Below are 17 point defects in crystals that contain selenium. Their gap between filled and empty levels and maximum shift of a host atom come from calculations with PBE, run in VASP 6.6.1.

```
crystal        crystal structure                                                                 defect  gap between filled and empty levels (eV)  max. shift of a host atom (Å)
PtSe2                          –                                    Pt vacancy, sheet, cell of 35 atoms                                      0.46                           0.65
Cd3Te2Se                    P3m1                                           Se vacancy, cell of 23 atoms                                      0.86                           0.80
MgSe                   rock salt                                      Cu interstitial, cell of 55 atoms                                      0.00                           0.26
Cs2Ni3Se4                   Fmmm                                    Ni-on-Se antisite, cell of 36 atoms                                      0.54                           0.12
Zn4CdSeS4                    R3m                              S vacancy (site 1 of 4), cell of 29 atoms                                      0.95                           0.62
Bi2Sb2Te3Se3                   –     Te-on-Se antisite (next to 3 Bi and 3 Sb), sheet, cell of 20 atoms                                      0.82                           0.16
BiSbTe2Se                      –                     Sb vacancy (next to 6 Te), sheet, cell of 19 atoms                                      0.00                           2.43
MgZnSe2                     P3m1                                    Se-on-Zn antisite, cell of 36 atoms                                      1.01                           0.25
Cu2ZnSnSe4                   I-4                             Cu vacancy (site 2 of 2), cell of 31 atoms                                      0.00                           0.08
Cd5Se2S3                     R3m                      Cd-on-Se antisite (site 1 of 2), cell of 30 atoms                                      0.00                           0.38
PbSe                   rock salt                                      Li interstitial, cell of 33 atoms                                      0.00                           0.31
Mg2SeS                       R3m                    Mg vacancy (next to 1 S and 3 Se), cell of 31 atoms                                      0.24                           0.26
Cs2Se5                P2_12_12_1                             Cs vacancy (9-fold site), cell of 27 atoms                                      0.00                           0.34
Cd2TeSe                    P-4m2                                           Se vacancy, cell of 31 atoms                                      0.99                           0.77
Zn4TeSe3                   P-43m                                    Se-on-Te antisite, cell of 32 atoms                                      0.94                           0.13
Mg3Cd3Te2SeS3               P31m                                     Te-on-S antisite, cell of 36 atoms                                      1.13                           0.31
ZnHgTeSe                    Pmm2  Se vacancy, +0.5% biaxial strain in the (100) plane, cell of 31 atoms                                      0.48                           0.84
```

Knowing the maximum shift of a host atom of a crystal here tells us little about its gap between filled and empty levels. The two are not clearly related. For the gap between filled and empty levels, a mean of 0.75 eV holds for the 7 crystals that contain tellurium, and a mean of 0.32 eV for the others.